Listed here are 12 crystals that contain chlorine with their shear modulus and density, all calculated at the PBEsol level using SIESTA.

```
crystal,shear modulus (GPa),density (g/cm³)
ZnCdCl4 (I-4),4,3.23
LiCl (wurtzite),6,1.69
Cs3RbIBrCl2 (P4/mmm),7,3.53
Ag2BrCl (R-3m),8,6.34
CuCl (wurtzite),9,4.32
RbAg3IBrCl2 (P4/mmm),9,5.28
Rb2NaYCl6 (Fm-3m),11,2.81
K2Na3Cl5 (I4/mmm),12,2.08
Na2BrCl (P4/mmm),14,2.76
Li4I3Cl (Pm-3m),16,3.82
YH2Cl (P6/mmm),23,3.24
LuH2Cl (P6/mmm),28,5.95
```

At the top end, LuH2Cl reaches a shear modulus of 28 GPa, and at the bottom end ZnCdCl4 has 4 GPa. Knowing the shear modulus of a crystal here says little about its density.